## Change in volume per atom and maximum gap near the Fermi level of point defects in crystals that contain antimony

The table below lists the change in volume per atom and maximum gap near the Fermi level of 10 point defects in crystals that contain antimony, as calculated with r2SCAN+D3(BJ) in the unnamed plane-wave code.

| crystal | crystal structure | defect | change in volume (%) | max. gap near the Fermi level (eV) |
|---|---|---|---|---|
| InSbTe2S | R3m | Br-doped, cell of 35 atoms | 3.02 | 0.824 |
| Sb2Se3 | Pnma | I-doped, cell of 40 atoms | 2.11 | 0.809 |
| GaSb | zinc blende | Sc-doped, cell of 32 atoms | 1.69 | 0.710 |
| BiSbTeSe2 | R3m | Br-doped, cell of 35 atoms | 0.75 | 0.643 |
| Bi2Sb2Te5S | Pm | Br-doped, cell of 40 atoms | 0.98 | 0.623 |
| Al2In2Sb3As | Pm | P-doped, cell of 32 atoms | -0.65 | 0.573 |
| Ga2SbAs | Pmm2 | 16.7% Sn | 1.91 | 0.380 |
| BiSb3Te6 | P1 | I-doped, cell of 30 atoms | 0.87 | 0.310 |
| Mg3BiSb | P3m1 | In-doped, −0.8% biaxial strain in the (0001) plane, cell of 30 atoms | 0.73 | 0.306 |
| Sb2Te2Se | R-3m | S-doped, cell of 35 atoms | -1.11 | 0.272 |

Among all entries, Br-doped InSbTe2S shows the largest change in volume per atom and S-doped Sb2Te2Se the smallest change in volume per atom, with values of 3.02 % and -1.11 % respectively. In general, a larger change in volume per atom goes along with a larger maximum gap near the Fermi level in these crystals, with some exceptions. The comparison between Ga2SbAs with 16.7% Sn and Br-doped BiSbTeSe2 departs from this pattern, since Ga2SbAs with 16.7% Sn has the larger change in volume per atom, 1.91 % against 0.75 %, while its maximum gap near the Fermi level is smaller, 0.380 eV against 0.643 eV.